Crystals that contain silicon and their minimum optical phonon frequency, shear modulus and longitudinal speed of sound

The table below lists the minimum optical phonon frequency, shear modulus and longitudinal speed of sound of 10 crystals that contain silicon. All values were calculated with SevenNet-l3i5 in SevenNet 0.13.0.

| crystal | min. optical phonon at Γ (cm⁻¹) | shear modulus (GPa) | longitudinal speed of sound (km/s) |
|---|---|---|---|
| HfSiGe2O8 (P2) | 113.41 | 88 | 6.98 |
| TiNiSi4 (R-3m) | 137.88 | 35 | 6.32 |
| PdRuSi2 (Pmc2_1) | 76.63 | 55 | 5.74 |
| Ru2SiGe (Heusler) | 149.20 | 31 | 5.54 |
| HfIn2SiO7 (Cm) | 68.62 | 40 | 5.28 |
| RuSi (P2_13) | 122.94 | 58 | 5.03 |
| CoNiPt2Si4 (Pm) | 69.05 | 49 | 5.01 |
| Si6SnPb (P-42m) | 65.17 | 26 | 4.72 |
| HfSi5Ge6 (Cm) | 53.13 | 25 | 4.52 |
| SnSiO4 (C222_1) | 50.55 | 16 | 2.99 |

A tendency was apparent for the longitudinal speed of sound to be higher in crystals whose shear modulus was higher. This did not hold for RuSi and TiNiSi4. The shear modulus of RuSi, 58 GPa, exceeded that of TiNiSi4, 35 GPa, but the longitudinal speed of sound of RuSi was lower, at 5.03 km/s against 6.32 km/s. CoNiPt2Si4 and Ru2SiGe also departed from the tendency: the shear modulus of CoNiPt2Si4 was higher (49 GPa compared with 31 GPa), but its longitudinal speed of sound (5.01 km/s) was lower than the longitudinal speed of sound of Ru2SiGe (5.54 km/s).